**Calculated minimum direct gap and ionisation energy for films with (110) faces**

Below are 6 films with (110) faces. Their minimum direct gap and ionisation energy come from PBE0@PBE calculations carried out in GPAW. All structures were taken after a relaxation with PBEsol.

| crystal | crystal structure | film | minimum direct gap (eV) | ionisation energy (eV) |
|---|---|---|---|---|
| BN(110) | zinc blende | 10.2 Å | 5.3 | 7.93 |
| ZnS(110) | zinc blende | 3.8 Å | 4.8 | 7.31 |
| Rb4HCl3(110) | P4/mmm | 9.7 Å | 4.7 | 4.96 |
| MgSiN2(110) | I-42d | 4.9 Å | 4.2 | 6.31 |
| GaP(110) | zinc blende | 11.5 Å | 3.1 | 6.09 |
| BAs(110) | zinc blende | 16.9 Å | 2.9 | 5.76 |

Comparing any two crystals, the one with the larger minimum direct gap usually has the higher ionisation energy too. For Rb4HCl3(110) and GaP(110), the minimum direct gap is 4.7 eV and 3.1 eV, and the ionisation energy is 4.96 eV and 6.09 eV. Here the crystal with the larger minimum direct gap has the lower ionisation energy, against the tendency. Of all entries, BN(110) has the highest ionisation energy (7.93 eV) and Rb4HCl3(110) has the lowest (4.96 eV).